For 10 crystals of the CsCl type, the lattice parameter a, transverse speed of sound, density and elastic constant C11 below were computed with CHGNet 0.3.0 using the chgnet package.

| crystal | a (Å) | transverse speed of sound (km/s) | density (g/cm³) | C11 (GPa) |
|---|---|---|---|---|
| AlIr | 3.017 | 2.11 | 13.26 | 282 |
| AlRu | 2.999 | 2.40 | 7.89 | 264 |
| VMn | 2.878 | 2.11 | 7.37 | 243 |
| AlCo | 2.854 | 3.01 | 6.14 | 225 |
| ScRu | 3.211 | 1.74 | 7.32 | 213 |
| AlRh | 3.005 | 2.37 | 7.95 | 188 |
| YAu | 3.612 | 0.87 | 10.07 | 90 |
| LuZn | 3.502 | 1.17 | 9.29 | 76 |
| YZn | 3.587 | 1.36 | 5.55 | 65 |
| LiPb | 3.560 | 0.73 | 7.88 | 33 |

Where the lattice parameter a is larger, the transverse speed of sound tends to be lower. The trend fails for AlRh against VMn. With the larger lattice parameter a (3.005 Å against 2.878 Å), AlRh has the higher transverse speed of sound (2.37 km/s against 2.11 km/s). Averaged over the 4 crystals that contain aluminium, the transverse speed of sound is 2.47 km/s, against 1.33 km/s for the remainder.